Computed surface energy, electron affinity and ionisation energy for films with (001) faces

The following table gives the surface energy, electron affinity and ionisation energy for 7 films with (001) faces. Every entry is the result of an r2SCAN calculation performed with GPAW.

```
crystal        crystal structure    film  surface energy (J/m²)  electron affinity (eV)  ionisation energy (eV)
InN(001)               rock salt  18.6 Å                  1.011                    4.31                     4.3
RuSe2(001)                  Pa-3   9.0 Å                  1.034                    4.23                     5.1
NbInO4(001)                 P2/c   5.1 Å                  1.232                    4.09                     7.2
MgZnO2(001)             I4_1/amd  10.6 Å                  0.932                    2.59                     4.6
SrS(001)               rock salt  12.0 Å                  0.457                    1.76                     4.8
KHgS(001)                   C2/m   7.1 Å                  0.197                    1.72                     3.2
Al2Si2O7(001)               C2/c  13.2 Å                  1.630                    1.39                     6.9
```

The highest ionisation energy in the table belongs to NbInO4(001) and the lowest to KHgS(001). Looking down the table, I see that the crystals with a higher ionisation energy mostly show a higher surface energy too. Consider SrS(001) and InN(001). The ionisation energy is 4.8 eV for SrS(001) and 4.3 eV for InN(001), so SrS(001) has the higher ionisation energy. Its surface energy, however, is lower: 0.457 J/m², as against 1.011 J/m². If I take only the 3 crystals that contain oxygen, the mean ionisation energy comes to 6.2 eV. The remaining crystals give a mean of 4.3 eV.